# Mean nearest-neighbour distance, band gap, ionisation energy and electron affinity for a set of sheets that contain bromine

The following table presents calculated values of the mean nearest-neighbour distance, band gap, ionisation energy and electron affinity for 9 sheets that contain bromine. The calculations were performed in VASP with PBE.

```
crystal    mean nearest-neighbour distance (Å)  band gap (eV)  ionisation energy (eV)  electron affinity (eV)
S3Br                                    2.0702           0.22                    5.28                     5.1
Cu2ReBr6                                2.3947           0.49                    5.63                     5.1
VIBrO                                   2.1546           0.67                    5.69                     5.0
ZrBrN                                   2.3614           1.81                    6.46                     4.7
SnPbBr4                                 3.0410           2.23                    6.55                     4.3
LaGdBr6                                 2.8629           2.42                    7.62                     5.2
BiSbI2Br4                               2.9041           2.44                    6.61                     4.2
Hg2Br3Cl                                2.4449           2.96                    7.30                     4.3
KBr                                     3.2928           4.43                    6.04                     1.6
```

In most cases, a larger band gap is accompanied by a higher ionisation energy. KBr departs from this tendency: its band gap is larger than that of LaGdBr6 (4.43 eV against 2.42 eV), yet its ionisation energy is lower (6.04 eV against 7.62 eV). The highest ionisation energy in the table belongs to LaGdBr6, at 7.62 eV, while the lowest is that of S3Br, at 5.28 eV.